Change in volume per atom, gap between filled and empty levels and distance to the site's neighbours computed for point defects in crystals that contain oxygen

Here are 7 point defects in crystals that contain oxygen. For each I give the change in volume per atom, gap between filled and empty levels and distance to the site's neighbours as I calculated them at the HSE06 level with the unnamed code.

```
crystal     crystal structure                      defect  change in volume (%)  gap between filled and empty levels (eV)  mean distance to neighbours (Å)
SrO2                     Cmcm                    6.25% Ba                 1.314                                     4.436                           2.6389
YGaO3                  P6_3cm   S-doped, cell of 30 atoms                 4.556                                     4.014                           2.1974
Sr3Ti2O7               I4/mmm   S-doped, cell of 48 atoms                 2.843                                     2.892                           2.3293
Ba2LaRuO6                 P-1   N-doped, cell of 40 atoms                 0.535                                     1.786                           1.6367
LiTaO3                    R3c                    7.14% Te                 0.278                                     1.174                           2.0351
WO3                    P4/ncc  Rh-doped, cell of 32 atoms                -0.558                                     0.190                           1.8640
Ga4InCu3O8               Pmm2  Zn-doped, cell of 32 atoms                 0.766                                     0.000                           2.0987
```

The change in volume per atom ranges from -0.558 % for Rh-doped WO3 up to 4.556 % for S-doped YGaO3. I see a general trend: a larger distance to the site's neighbours usually comes with a larger change in volume per atom. SrO2 with 6.25% Ba and S-doped YGaO3 don't fit the trend. Although SrO2 with 6.25% Ba has the larger distance to the site's neighbours (2.6389 Å versus 2.1974 Å), its change in volume per atom is smaller: 1.314 % against 4.556 %.